# Crystals that contain strontium: calculated band gap, mean nearest-neighbour distance and density

Below are band gap, mean nearest-neighbour distance and density for 15 crystals that contain strontium. All numbers come from LDA calculations run in VASP. Whether each crystal can actually be made is not settled by these calculations. Some are only on paper.

| crystal | band gap (eV) | mean nearest-neighbour distance (Å) | density (g/cm³) |
|---|---|---|---|
| SrMg4Zr (P-6m2) | 0.00 | 2.9931 | 3.076 |
| SrSi2 (I4_1/amd) | 0.00 | 2.5833 | 3.698 |
| Sr2HN (R-3m) | 1.71 | 2.5969 | 4.255 |
| SrMg2Sb2 (P-3m1) | 0.80 | 2.9326 | 4.379 |
| SrF2 (fluorite) | 6.89 | 2.4580 | 4.562 |
| SrMnSO2 (P4/mmm) | 0.00 | 2.1553 | 5.109 |
| Sr2TiO4 (I4/mmm) | 1.97 | 2.0798 | 5.217 |
| SrRu2O6 (P-31m) | 0.00 | 1.9773 | 5.476 |
| BaSrO2 (Imma) | 1.86 | 2.6143 | 5.753 |
| BaSrTe2O6 (Pm) | 1.87 | 2.0329 | 5.776 |
| NaSrSn2O6 (Cmmm) | 0.00 | 2.1324 | 5.784 |
| BaSrZrSnO6 (F-43m) | 4.47 | 2.2127 | 6.411 |
| BaSrNb2O6 (P4/mmm) | 0.00 | 2.1742 | 6.471 |
| SrZr2PbO6 (Cmmm) | 2.85 | 2.1774 | 7.023 |
| Sr2NbWO6 (P4/m) | 0.00 | 2.1224 | 7.315 |

For BaSrZrSnO6 the density is 6.411 g/cm³ and for BaSrNb2O6 it is 6.471 g/cm³, nearly equal. The band gap, however, is 4.47 eV for BaSrZrSnO6 and 0.00 eV for BaSrNb2O6. Plotted against each other, density and band gap show no clear pattern for these crystals.